## Crystals of space group Cmmm: volume per atom and formation energy

This table covers 13 crystals of space group Cmmm. Its columns hold the volume per atom and formation energy, which we obtain from PET-OMat-S calculations in UPET 0.3.1.

```
crystal    volume per atom (Å³)  formation energy (eV/atom)
Cu3Ag                    13.401                      0.0970
Mn2Ni2N                  10.678                     -0.1768
TaMo                     16.912                     -0.0950
Li2NiCl4                 18.954                     -1.4720
UReB4                    10.255                     -0.5440
BaZrInSi2                24.771                     -0.2862
FeCo                     11.392                     -0.0158
NiCu7                    11.625                      0.0004
Zr3VN4                   11.424                     -1.5613
Co3WSi8                  13.898                     -0.2196
TiCo2Mo                  12.951                     -0.1150
MnCrS4                   17.553                     -0.4111
Co2NiPt3                 13.407                     -0.0988
```

Here the formation energy gives no clear guide to the volume per atom. BaZrInSi2 has the largest volume per atom in the table, 24.771 Å³, and UReB4 has the smallest volume per atom, 10.255 Å³.